The table below collects the density, mean nearest-neighbour distance and formation energy for 18 crystals that contain magnesium, computed with MACE-MPA-0 in MACE. One column doesn't come from the calculations at all. The mean atomic mass follows directly from each formula.

```
crystal              density (g/cm³)  mean nearest-neighbour distance (Å)  mean atomic mass (u)  formation energy (eV/atom)
MgAu3 (P6_3/mmc)                14.3                                2.900                   154                       -0.40
LuMg2 (cubic Laves)              4.9                                3.157                    75                       -0.03
YMgAg (P-62m)                    5.1                                2.958                    74                       -0.30
MgSn (Pmmn)                      4.8                                3.039                    72                       -0.09
Y2Mg3As4 (P-43m)                 3.4                                2.751                    61                       -0.70
MgSnSeC (Aem2)                   4.7                                2.263                    58                        0.06
MgHfTiPbO6 (R3m)                 6.9                                2.013                    55                       -2.74
MgSnO2 (P-6m2)                   4.7                                2.207                    44                       -1.63
MgZn3S4 (Pmm2)                   3.5                                2.371                    44                       -0.96
YMg3 (Fm-3m)                     2.7                                3.170                    40                       -0.08
MgZnSnO4 (Pmc2_1)                5.4                                1.986                    39                       -2.01
MgSnO3 (R3m)                     4.6                                2.009                    38                       -1.82
MgCoPCl (I-4m2)                  3.3                                2.476                    37                       -0.40
MgZn3O4 (I-42m)                  4.8                                1.994                    36                       -1.87
Mg2CdO3 (P3m1)                   4.2                                2.037                    35                       -2.17
MgZnSiO4 (C2/m)                  3.9                                1.792                    26                       -2.47
Mg3ZnO4 (P4/mmm)                 4.3                                2.128                    25                       -2.48
MgBe2B2O6 (Pnnm)                 3.1                                1.518                    15                       -2.50
```

Broadly, crystals with a higher formation energy also have a larger mean nearest-neighbour distance, though not every pair follows this. One exception is MgSnSeC against MgAu3: MgSnSeC has the higher formation energy (0.06 eV/atom against -0.40 eV/atom), yet its mean nearest-neighbour distance is smaller, 2.263 Å against 2.900 Å. If we take just the 9 crystals that contain oxygen, their formation energy averages -2.19 eV/atom, against -0.32 eV/atom for the other crystals.